Each row holds one of 9 films that contain gallium. The columns give the density of states near the Fermi level and work function, calculated with LDA in SIESTA. These calculations start from structures relaxed with r2SCAN.

| crystal | crystal structure | film | DOS within 0.2 eV of the Fermi level (states/eV per atom) | work function (eV) |
|---|---|---|---|---|
| CaGa2(10-10) | P6_3/mmc | 3.8 Å | 0.618 | 3.175 |
| YGa3(111) | Cu3Au type | 12.2 Å | 0.360 | 3.882 |
| Li2GaAu(110) | F-43m | 8.7 Å | 0.259 | 3.886 |
| ScZrGa2Ge2(010) | Amm2 | 7.7 Å | 0.512 | 4.092 |
| Ga2InB2Sb5(11-20) | R3m | 6.1 Å | 0.159 | 4.199 |
| Li3Ga2(0001) | R-3m | 18.4 Å | 0.362 | 4.247 |
| TiGa3(111) | Cu3Au type | 4.5 Å | 0.925 | 4.386 |
| GaIn2Te3(100) | C2/m | 12.8 Å | 0.384 | 4.566 |
| GaNiPdAs(010) | Pmn2_1 | 11.3 Å | 0.486 | 4.992 |

The work function and the density of states near the Fermi level show no clear relation in this table. The largest work function in the table belongs to GaNiPdAs(010), at 4.992 eV. The smallest belongs to CaGa2(10-10), at 3.175 eV.